Calculations with PBEsol in VASP yielded the Poisson's ratio, melting point, volume per atom and entropy at 298 K of 6 crystals of two elements, which are listed below. Melting points come from a machine-learned potential, with a correction to PBEsol.

| crystal | structure | Poisson's ratio | melting point (K) | volume per atom (Å³) | entropy at 298 K (J/(K·mol of atoms)) |
|---|---|---|---|---|---|
| AlRh | CsCl type | 0.2877 | 2638.39 | 13.129 | 25 |
| TiAs | NiAs type | 0.2709 | 1971.41 | 17.124 | 29 |
| LiCd | Fd-3m | 0.3101 | 753.07 | 18.064 | 35 |
| Ca2Ge | antifluorite | 0.2284 | 1193.43 | 30.047 | 36 |
| PtBi | NiAs type | 0.3764 | 1068.09 | 22.630 | 48 |
| YAu | CsCl type | 0.3477 | 1791.52 | 22.321 | 51 |

For most of the crystals, a larger volume per atom goes together with a higher entropy at 298 K. Not all crystals follow this pattern. The volume per atom is larger for Ca2Ge (30.047 Å³) than for YAu (22.321 Å³), whereas the entropy at 298 K of Ca2Ge (36 J/(K·mol of atoms)) is lower than that of YAu (51 J/(K·mol of atoms)). The entropy at 298 K ranges from 25 J/(K·mol of atoms) for AlRh to 51 J/(K·mol of atoms) for YAu.